**Computed transverse speed of sound, shear modulus and volume per atom for a set of crystals that contain indium**

This table gives calculated transverse speed of sound, shear modulus and volume per atom for 7 crystals that contain indium. The method is LDA, and the program is SIESTA. The column of mean atomic masses is derived from the formulas rather than computed.

```
crystal   structure  transverse speed of sound (km/s)  mean atomic mass (u)  shear modulus (GPa)  volume per atom (Å³)
Li2InPb     Heusler                             1.698                 83.97                20.76                  19.4
Al2InSb3      I-4m2                             2.393                 89.01                27.95                  30.3
AlIn2As3      I-4m2                             2.502                 80.23                32.09                  26.0
AlIn2P3       I-4m2                             3.017                 58.26                37.68                  23.4
Y2GaInN4       P2/m                             3.207                 52.30                71.65                  12.5
AlIn2N3       I-4m2                             3.268                 49.77                65.89                  13.4
Sc3InN4       Pm-3m                             5.166                 38.21               149.36                  11.3
```

As a rule, though not without exceptions, a higher transverse speed of sound goes with a lower mean atomic mass in this table. Compare Al2InSb3 with Li2InPb: a higher transverse speed of sound for Al2InSb3 (2.393 km/s against 1.698 km/s) comes with a higher mean atomic mass (89.01 u against 83.97 u). Averaged over the 3 crystals that contain nitrogen, the transverse speed of sound is 3.880 km/s. For the remaining crystals it is 2.402 km/s.

Densities from LDA are usually slightly too high, because its volumes come out slightly smaller than measured.